Calculated shear modulus and static permittivity, crystals that contain oxygen

The following table holds shear modulus and static permittivity of 10 crystals that contain oxygen, as computed with PBEsol in VASP 6.6.1.

| crystal | structure | shear modulus (GPa) | static relative permittivity |
|---|---|---|---|
| Ta2PbO6 | P-31m | 45 | 33.35 |
| Hf2ZnCdO6 | R3 | 45 | 17.97 |
| LiScO2 | P4_12_12 | 20 | 7.61 |
| Al2O3 | R-3 | 132 | 9.31 |
| Mg2SiGeO6 | R3 | 112 | 10.13 |
| BaSr2O3 | Cmcm | 40 | 17.55 |
| La2SnPbO6 | R-3 | 41 | 26.24 |
| ScGaO3 | C2/m | 65 | 13.45 |
| BaSrO2 | P-6m2 | 38 | 18.65 |
| SrPtTeO6 | P312 | 46 | 9.12 |

In this table the shear modulus and the static permittivity show no clear relation. For the shear modulus, Al2O3 leads the table with 132 GPa, and LiScO2 comes last with 20 GPa.